**Calculated values of mean nearest-neighbour distance and lattice parameter c for crystals of the NiAs type**

The following table reports calculated mean nearest-neighbour distance and lattice parameter c for 10 crystals of the NiAs type, obtained with PBE in Quantum ESPRESSO.

<table>
<tr><th>crystal</th><th>mean nearest-neighbour distance (Å)</th><th>c (Å)</th></tr>
<tr><td>PtSn</td><td>2.77</td><td>5.51</td></tr>
<tr><td>ZrTe</td><td>2.94</td><td>7.93</td></tr>
<tr><td>InSe</td><td>2.97</td><td>7.29</td></tr>
<tr><td>FeSb</td><td>2.58</td><td>5.00</td></tr>
<tr><td>MoC</td><td>2.21</td><td>5.71</td></tr>
<tr><td>CrTe</td><td>2.83</td><td>6.00</td></tr>
<tr><td>InTe</td><td>3.16</td><td>7.69</td></tr>
<tr><td>TaCu</td><td>2.47</td><td>4.69</td></tr>
<tr><td>InS</td><td>2.86</td><td>7.08</td></tr>
<tr><td>HfC</td><td>2.37</td><td>5.77</td></tr>
</table>

- The mean nearest-neighbour distance and the lattice parameter c are positively correlated: where the mean nearest-neighbour distance is larger, the lattice parameter c is usually larger too.
- This trend is not without exceptions. PtSn has a larger mean nearest-neighbour distance than HfC (2.77 Å against 2.37 Å), yet its lattice parameter c is smaller (5.51 Å against 5.77 Å).
- Another deviation is found when FeSb is compared with MoC. The larger mean nearest-neighbour distance belongs to FeSb (2.58 Å, compared with 2.21 Å for MoC), but the lattice parameter c of FeSb, 5.00 Å, is smaller than that of MoC, 5.71 Å.
- Values of the lattice parameter c span the interval between 4.69 Å, found for TaCu, and 7.93 Å, found for ZrTe.
- Along the series InS 7.08 Å, InSe 7.29 Å, InTe 7.69 Å, in which a single element is replaced by the next member down its group, the lattice parameter c increases at every step.
- Separating the 3 crystals that contain indium from the rest gives mean values of the lattice parameter c of 7.35 Å and 5.80 Å, respectively.